Table of crystals of the CdI2 type with computed Fermi velocity and density of states near the Fermi level

Here we have 7 crystals of the CdI2 type. Their Fermi velocity and density of states near the Fermi level were computed with LDA, using FLEUR. The structures used here had already been relaxed with rev-vdW-DF2.

```
crystal,mean Fermi velocity (×10⁵ m/s),DOS within 0.2 eV of the Fermi level (states/eV per atom)
FeBr2,1.081,1.0
CoO2,1.603,0.9
CrS2,2.331,0.8
TaSe2,5.344,0.5
PtTe2,5.654,0.4
PdS2,4.466,0.3
TiSe2,3.900,0.3
```

As a rule, crystals with a higher density of states near the Fermi level here have a lower Fermi velocity, though not every pair follows it. Look at TaSe2 and TiSe2 to see that the rule is not strict: TaSe2 has a higher density of states near the Fermi level (0.5 states/eV per atom against 0.3 states/eV per atom), but a higher Fermi velocity (5.344 ×10⁵ m/s against 3.900 ×10⁵ m/s).